# Table: mean nearest-neighbour distance and density, crystals of space group Pmm2

Table of mean nearest-neighbour distance and density, calculated with PET-OMat-S in UPET, covering 13 crystals of space group Pmm2.

| crystal | mean nearest-neighbour distance (Å) | density (g/cm³) |
|---|---|---|
| CoAg2Au | 2.805 | 12.0 |
| YScAlInN4 | 2.198 | 5.7 |
| CoPtSi2 | 2.358 | 9.9 |
| CdHgTeSe | 2.757 | 6.4 |
| VMoN2 | 2.114 | 7.7 |
| Ta2O5 | 1.948 | 8.2 |
| AlCd3Ni3As | 2.615 | 7.9 |
| TiTa2VSi4 | 2.596 | 7.9 |
| TiNi3Ru3W | 2.614 | 11.3 |
| Li3SbTe4 | 2.712 | 4.1 |
| ZrHf3Si2Ge2 | 2.729 | 9.3 |
| Al5GaAs6 | 2.483 | 3.8 |
| BeCd2HgSe4 | 2.475 | 5.9 |

Sorting by mean nearest-neighbour distance does not put the density in any recognisable order. CoAg2Au has the highest density, at 12.0 g/cm³. Al5GaAs6 has the lowest, at 3.8 g/cm³.